We collect here the bulk modulus, minimum optical phonon frequency and shear modulus of 14 crystals that contain tantalum. EAM calculations in LAMMPS 22 Jul 2025 provide every value.

| crystal | structure | bulk modulus (GPa) | min. optical phonon at Γ (cm⁻¹) | shear modulus (GPa) |
|---|---|---|---|---|
| TaW2 | I4/mmm | 262.62 | 145.0 | 120.5 |
| Ta4W5 | P-3m1 | 248.65 | 88.6 | 109.9 |
| TaMo2 | CdI2 type | 245.15 | 124.5 | 103.3 |
| TaMo2 | Cmcm | 236.69 | 95.0 | 100.5 |
| Ta5W3 | Cmm2 | 230.14 | 32.7 | 92.1 |
| Ta2Mo | CdI2 type | 218.28 | 96.8 | 86.5 |
| TiTaMo2 | P2/m | 195.78 | 104.2 | 84.2 |
| Ta2Mo | Fmmm | 216.28 | 73.3 | 81.4 |
| TaAgW2 | Cmm2 | 194.28 | 47.8 | 77.0 |
| Ta4Co7Cu | C2/m | 187.22 | 60.7 | 69.6 |
| TiTa7 | P2/m | 176.53 | 51.5 | 63.6 |
| Ta6Co7 | R-3m | 170.14 | 50.9 | 50.7 |
| TaCo3Ni3Mo | Pm | 134.26 | 64.2 | 45.1 |
| Ti2Ta | P3m1 | 131.83 | 50.8 | 42.4 |

TaW2 has the highest shear modulus in the table, 120.5 GPa, and Ti2Ta the lowest, 42.4 GPa. As a rule, the crystals with the higher bulk modulus also show the higher shear modulus. One exception involves Ta2Mo (Fmmm) and TiTaMo2. Although Ta2Mo (Fmmm) has the higher bulk modulus, with 216.28 GPa against 195.78 GPa, its shear modulus of 81.4 GPa is lower than that of TiTaMo2, 84.2 GPa. Averaged over the 3 crystals that contain cobalt, the shear modulus comes to 55.1 GPa, compared with 87.4 GPa for the rest.